**Calculated defect formation energy, density of states near the Fermi level and maximum shift of a host atom of point defects in crystals that contain silicon**

This table gathers defect formation energy, density of states near the Fermi level and maximum shift of a host atom for 9 point defects in crystals that contain silicon. All of them came from PBE calculations run in the unnamed code.

```
crystal      crystal structure                                                                      defect  defect formation energy (eV)  DOS within 0.4 eV of the Fermi level (states/eV per atom)  max. shift of a host atom (Å)
Si2GeSnC2                 P3m1                           Si-on-Sn antisite (site 2 of 2), cell of 36 atoms                        -1.466                                                        0.1                          0.250
TiCoPd3Si10                R3m                          Pd-on-Si antisite (site 9 of 10), cell of 45 atoms                        -1.217                                                        0.4                          0.259
Y2AlSi2                   Immm                                                Al vacancy, cell of 34 atoms                         1.982                                                        0.5                          0.070
ScNbSi2                 Pmc2_1                  Si vacancy (next to 4 Nb, 3 Sc and 2 Si), cell of 31 atoms                         2.326                                                        0.4                          0.229
ZrTiSi2Ge2                F222                                         Ge-on-Ti antisite, cell of 36 atoms                         3.627                                                        0.4                          0.176
TiSi2                     Fddd  Si-on-Ti antisite, −3% biaxial strain in the (010) plane, cell of 36 atoms                         2.645                                                        0.4                          0.107
Ti2CoNiSi8                Cmmm                                           Ni interstitial, cell of 25 atoms                        -0.344                                                        0.4                          0.089
NiPtSiGe                P2_1/m                                         Ge-on-Pt antisite, cell of 32 atoms                         2.587                                                        0.4                          0.351
BaSc4Si3                P4/mmm                                                Sc vacancy, cell of 31 atoms                         1.935                                                        0.8                          0.256
```

At one end of the range was the Ge-on-Pt antisite in NiPtSiGe, with a maximum shift of a host atom of 0.351 Å. At the other was the Al vacancy in Y2AlSi2, with 0.070 Å. No clear link between the defect formation energy and the maximum shift of a host atom emerged from these values. Averaged over the 3 crystals that contain germanium, the maximum shift of a host atom came to 0.259 Å. For the others it was 0.168 Å. The defects were neutral, and their energies referred to atoms exchanged with the pure elements.